**Films with (001) faces compared by surface energy and mean nearest-neighbour distance**

The table lists the surface energy and mean nearest-neighbour distance of 8 films with (001) faces, which we calculate with MACE-MPA-0 in MACE.

| crystal | crystal structure | film | surface energy (J/m²) | mean nearest-neighbour distance (Å) |
|---|---|---|---|---|
| HfPtSi(001) | Pnma | 18.7 Å | 2.09 | 2.56 |
| Al4Cu(001) | C2/m | 11.9 Å | 0.74 | 2.61 |
| ZrHf2C3(001) | Immm | 9.8 Å | 3.26 | 2.23 |
| SrCO3(001) | Pnma | 8.5 Å | 0.75 | 1.54 |
| TiO2(001) | Pbcn | 7.3 Å | 0.94 | 1.87 |
| MgZn2O3(001) | Immm | 18.0 Å | 1.39 | 2.11 |
| CoNiSi4(001) | C2/m | 19.3 Å | 1.64 | 2.31 |
| TiSi2(001) | Cmcm | 5.4 Å | 1.84 | 2.46 |

With 3.26 J/m², ZrHf2C3(001) tops the table in surface energy, and Al4Cu(001) comes last with 0.74 J/m². Across the table, the mean nearest-neighbour distance does not follow the surface energy in any clear way.